## Results for crystals with the half-Heusler structure: band gap and effective hole mass

Below are 6 crystals with the half-Heusler structure with their band gap and effective hole mass, each calculated with PBEsol using Elk 10.4.9. The crystal structures come from an earlier relaxation with a different method, PBE.

| crystal | band gap (eV) | hole mass (mₑ) |
|---|---|---|
| CeTeO | 0.71 | 1.279 |
| TiNiSi | 0.76 | 1.117 |
| CeSeO | 0.95 | 1.249 |
| CeSO | 1.12 | 1.231 |
| HfPtSi | 1.27 | 0.423 |
| NaBeAs | 1.57 | 0.210 |

No crystal here exceeds CeTeO in effective hole mass (1.279 mₑ), and none falls below NaBeAs (0.210 mₑ). Crystals with a larger band gap tend to have a smaller effective hole mass, though not in every case. CeSeO runs against this trend. Its band gap is larger than that of TiNiSi (0.95 eV against 0.76 eV), yet its effective hole mass is larger (1.249 mₑ against 1.117 mₑ). Averaged over the 3 crystals that contain oxygen, the effective hole mass is 1.253 mₑ. The remaining crystals average 0.583 mₑ. The effective hole mass climbs steadily along CeSO 1.231 mₑ, CeSeO 1.249 mₑ, CeTeO 1.279 mₑ, where a single element descends its group.